### Computed layer spacing, density of states near the Fermi level and energy above the bulk for sheets that contain zirconium

Calculations with PBE+D3(BJ) in VASP supply the layer spacing, density of states near the Fermi level and energy above the bulk of 10 sheets that contain zirconium, which the following table sets side by side.

```
crystal        form  layer spacing (Å)  DOS within 0.2 eV of the Fermi level (states/eV per atom)  energy above the bulk (J/m²)
ZrHfNbTe6  2 layers             6.5947                                                      0.535                           0.6
ZrTe2      4 layers             6.5739                                                      0.336                           0.6
ZrPdWS6    2 layers             5.6001                                                      0.191                           0.6
ZrHfVTe6   2 layers             6.5951                                                      0.554                           0.6
ZrTaS4     2 layers             5.7650                                                      0.352                           0.5
ZrTeSe     5 layers             6.3531                                                      0.254                           0.5
ZrSnTe4    2 layers             6.6178                                                      0.360                           0.5
ZrSnSe4    4 layers             6.0144                                                      0.257                           0.4
ZrTiBr2    3 layers             9.3176                                                      0.602                           0.4
YZrCl2     2 layers             9.1177                                                      0.918                           0.3
```

Where the density of states near the Fermi level is higher, the layer spacing tends to be larger too. Compare ZrTaS4 with ZrTeSe. The density of states near the Fermi level is higher for ZrTaS4, 0.352 states/eV per atom against 0.254 states/eV per atom, and still the layer spacing of ZrTaS4 is smaller: 5.7650 Å against 6.3531 Å. The density of states near the Fermi level ranges from 0.191 states/eV per atom for ZrPdWS6 up to 0.918 states/eV per atom for YZrCl2.